## Table of volume per atom and Poisson's ratio for crystals of space group P4/mmm that contain platinum

For 11 crystals of space group P4/mmm that contain platinum, volume per atom and Poisson's ratio were calculated with EAM using LAMMPS 22 Jul 2025 and are tabulated below. Unlike the other columns, the mean atomic mass is taken from the formula.

```json
[
  {"crystal": "Co2Ni9Pt", "volume per atom (Å³)": 11.1, "mean atomic mass (u)": 70.1, "Poisson's ratio": 0.32},
  {"crystal": "CoNi6Pt", "volume per atom (Å³)": 11.2, "mean atomic mass (u)": 75.8, "Poisson's ratio": 0.33},
  {"crystal": "Co9Ni2Pt", "volume per atom (Å³)": 11.3, "mean atomic mass (u)": 70.2, "Poisson's ratio": 0.35},
  {"crystal": "FeNi5Pt2", "volume per atom (Å³)": 11.5, "mean atomic mass (u)": 92.4, "Poisson's ratio": 0.36},
  {"crystal": "Fe5Pd4Pt", "volume per atom (Å³)": 13.2, "mean atomic mass (u)": 90.0, "Poisson's ratio": 0.36},
  {"crystal": "Co2NiPt", "volume per atom (Å³)": 11.7, "mean atomic mass (u)": 92.9, "Poisson's ratio": 0.37},
  {"crystal": "FeCo6Pt", "volume per atom (Å³)": 11.5, "mean atomic mass (u)": 75.6, "Poisson's ratio": 0.37},
  {"crystal": "FeCo6Pt7", "volume per atom (Å³)": 12.9, "mean atomic mass (u)": 126.8, "Poisson's ratio": 0.37},
  {"crystal": "NiPt", "volume per atom (Å³)": 12.6, "mean atomic mass (u)": 126.9, "Poisson's ratio": 0.38},
  {"crystal": "FeCo2Pt", "volume per atom (Å³)": 11.9, "mean atomic mass (u)": 92.2, "Poisson's ratio": 0.38},
  {"crystal": "PdPt", "volume per atom (Å³)": 14.7, "mean atomic mass (u)": 150.8, "Poisson's ratio": 0.39}
]
```

Of all entries, PdPt has the highest Poisson's ratio and Co2Ni9Pt the lowest Poisson's ratio, at 0.39 and 0.32. On the whole, the mean atomic mass is higher where the Poisson's ratio is higher. Compared with FeNi5Pt2, FeCo6Pt has the higher Poisson's ratio (0.37 against 0.36), yet its mean atomic mass of 75.6 u is lower than the 92.4 u of FeNi5Pt2. Averaged over the 6 crystals that contain nickel, the Poisson's ratio is 0.35. Over the others it is 0.37.